**The density and band gap of some crystals of space group I-42m that contain selenium**

The table lists the density and band gap of 10 crystals of space group I-42m that contain selenium. All values were calculated with PBE in the unnamed code.

| crystal | density (g/cm³) | band gap (eV) |
|---|---|---|
| CdHg3Se4 | 7.0 | 0.0 |
| Zn4SeO3 | 5.5 | 0.5 |
| Cu2ZnSnSe4 | 5.4 | 0.0 |
| RbAg2SnSe4 | 5.2 | 0.0 |
| Zn3BeSe4 | 5.0 | 1.8 |
| Zn4Se3S | 4.9 | 1.3 |
| MgCd3Se4 | 4.8 | 1.0 |
| ZnBe3Se4 | 4.5 | 2.7 |
| Zn4SeS3 | 4.3 | 1.8 |
| Mg3CdSe4 | 3.8 | 2.0 |

There is a trend in the table. Crystals with a higher density tend to have a smaller band gap. The trend does not hold for Zn4SeO3 and RbAg2SnSe4. Zn4SeO3 has a density of 5.5 g/cm³ and RbAg2SnSe4 one of 5.2 g/cm³. Still, the band gap of Zn4SeO3 is larger: 0.5 eV against 0.0 eV. The same happens with Zn3BeSe4 and MgCd3Se4. Zn3BeSe4 has a higher density than MgCd3Se4, 5.0 g/cm³ compared with 4.8 g/cm³. Its band gap is larger, though: 1.8 eV compared with 1.0 eV.

Measured band gaps are usually larger than those calculated with PBE. Densities from PBE are usually slightly too low. This is because its volumes are slightly larger than measured.